For this part of the report we calculated the maximum atomic spin moment, volume per atom and density of 15 crystals of three elements using PBEsol in Quantum ESPRESSO, and the results are collected in the table.

| crystal | structure | max. spin moment of an atom (μB) | volume per atom (Å³) | density (g/cm³) |
|---|---|---|---|---|
| MnCuTe2 | P4/mmm | 3.86 | 20.9 | 7.43 |
| MnRh2O4 | spinel | 3.72 | 11.2 | 6.91 |
| SrMn7O12 | Im-3 | 3.26 | 9.9 | 5.54 |
| Fe7Pd6Pt | P4/mmm | 2.98 | 13.3 | 10.95 |
| KCoF3 | P4/mmm | 2.52 | 13.0 | 3.96 |
| YCrO3 | Pnma | 2.32 | 10.8 | 5.83 |
| Mn3FeIr12 | Im-3m | 2.16 | 13.4 | 19.53 |
| CoNiCu | P3m1 | 1.69 | 10.7 | 9.40 |
| LaZnCo4 | P-6m2 | 1.39 | 14.3 | 8.54 |
| ZnNi2O4 | spinel | 0.75 | 9.7 | 6.04 |
| VGeSn | Fdd2 | 0.71 | 16.9 | 7.94 |
| V2CuO6 | P-1 | 0.56 | 12.5 | 3.87 |
| NiAuO2 | P6_3/mmc | 0.56 | 11.2 | 10.71 |
| LaFe4Sb12 | Im-3 | 0.26 | 21.9 | 8.14 |
| CuRh2O4 | spinel | 0.23 | 10.9 | 7.26 |

MnCuTe2 comes out with the largest maximum atomic spin moment in the table, 3.86 μB, while CuRh2O4 has the smallest, 0.23 μB. In this table we could not see any clear relation between the density and the maximum atomic spin moment.